## Table of change in volume per atom, distance to the site's neighbours and maximum gap near the Fermi level for point defects in crystals that contain oxygen

For 17 point defects in crystals that contain oxygen, the change in volume per atom, distance to the site's neighbours and maximum gap near the Fermi level were calculated with HSE06 using the unnamed plane-wave code, and the results are collected in the following table.

\begin{tabular}{lrrrrr}
\hline
crystal & crystal structure & defect & change in volume (\%) & mean distance to neighbours (Å) & max. gap near the Fermi level (eV) \\
\hline
Ta2O5 & Pmmn & 12.5\% V & -1.7 & 1.91 & 3.204 \\
CaWO4 & I4\_1/a & 10\% Mg & -1.6 & 2.37 & 5.715 \\
ZrO2 & P2\_1/c & 12.5\% Ru & -0.9 & 2.14 & 2.143 \\
Bi2SeO2 & I4/mmm & Gd-doped, cell of 25 atoms & -0.1 & 2.33 & 1.538 \\
GeO2 & P3\_121 & 11.1\% Ni & 0.4 & 1.78 & 1.565 \\
LiO & P6\_3/mmc & Co-doped, cell of 72 atoms & 0.5 & 2.17 & 2.380 \\
Y2Si2O7 & P2\_1/m & Ge-doped, cell of 44 atoms & 0.9 & 1.74 & 6.743 \\
BaGeB2O6 & R-3 & 7.14\% Al & 1.0 & 1.77 & 5.995 \\
LaVO4 & P2\_1/c & W-doped, cell of 24 atoms & 1.2 & 1.80 & 2.358 \\
Si2N2O & Cmc2\_1 & Co-doped, cell of 40 atoms & 1.4 & 1.82 & 3.075 \\
LiNbO3 & R3c & 25\% Cu & 1.7 & 2.38 & 2.721 \\
LiTaO3 & R3c & In-doped, cell of 40 atoms & 1.8 & 2.11 & 3.304 \\
LiLa2FeO6 & R-3 & Ru-doped, cell of 40 atoms & 1.9 & 1.92 & 2.361 \\
TaNO & P2\_1/c & P-doped, cell of 48 atoms & 2.3 & 2.36 & 2.207 \\
Sc2Ge2O7 & C2/m & Se-doped, cell of 33 atoms & 2.5 & 2.21 & 4.718 \\
NbGaO4 & C2/m & Pb-doped, cell of 36 atoms & 4.7 & 2.26 & 2.339 \\
BiVO4 & I4\_1/a & P-doped, cell of 24 atoms & 7.3 & 2.57 & 2.970 \\
\hline
\end{tabular}

The maximum gap near the Fermi level ranges from 1.538 eV for Gd-doped Bi2SeO2 to 6.743 eV for Ge-doped Y2Si2O7. No clear connection between the maximum gap near the Fermi level and the distance to the site's neighbours can be seen among these crystals. Little separates Gd-doped Bi2SeO2 and GeO2 with 11.1% Ni in maximum gap near the Fermi level (1.538 eV and 1.565 eV), but their distance to the site's neighbours clearly differs, at 2.33 Å and 1.78 Å respectively.